**Calculated mean nearest-neighbour distance and work function of films that contain niobium**

Calculations with PBE in GPAW were carried out for 15 films that contain niobium, and the resulting mean nearest-neighbour distance and work function are tabulated below.

```
crystal         crystal structure                     film  mean nearest-neighbour distance (Å)  work function (eV)
NbWMoC3(010)                 Amm2                    8.9 Å                                2.135                4.20
ZrNb2N3(10-10)                  –   8 Å, Zr at the surface                                2.179                3.56
ZrNbC2(11-20)                R-3m                    6.5 Å                                2.116                3.52
NbAl2Ni(100)                I-4m2                    3.8 Å                                2.538                3.93
TaNbSe3(010)               P2_1/m                    3.4 Å                                2.525                4.62
Nb3Fe2(110)                     –  12 Å, Fe at the surface                                2.594                4.03
NbVP2(010)                   Imm2                    4.9 Å                                2.396                4.58
TiNb3Mn2(0001)                  –  11 Å, Ti at the surface                                2.635                3.16
NbBi(110)                  I4_1md                    5.5 Å                                2.787                4.27
ZrNb3Mn2(0001)                  –  11 Å, Zr at the surface                                2.658                2.74
Nb2TeC(100)                  Imm2                    6.4 Å                                2.176                3.85
NbC(110)              zinc blende                    5.1 Å                                2.034                3.90
TaNbAl6(010)                 C2/m                    5.8 Å                                2.714                4.40
NbNiSi(101)              P4_2/mmc                    9.9 Å                                2.356                3.42
Nb2C(10-10)             CdI2 type                    5.4 Å                                2.127                3.38
```

The mean nearest-neighbour distance and the work function appear to vary independently of each other in this set. At one end of the range lies NbBi(110), whose mean nearest-neighbour distance of 2.787 Å is the largest in the table. At the other end lies NbC(110), with 2.034 Å.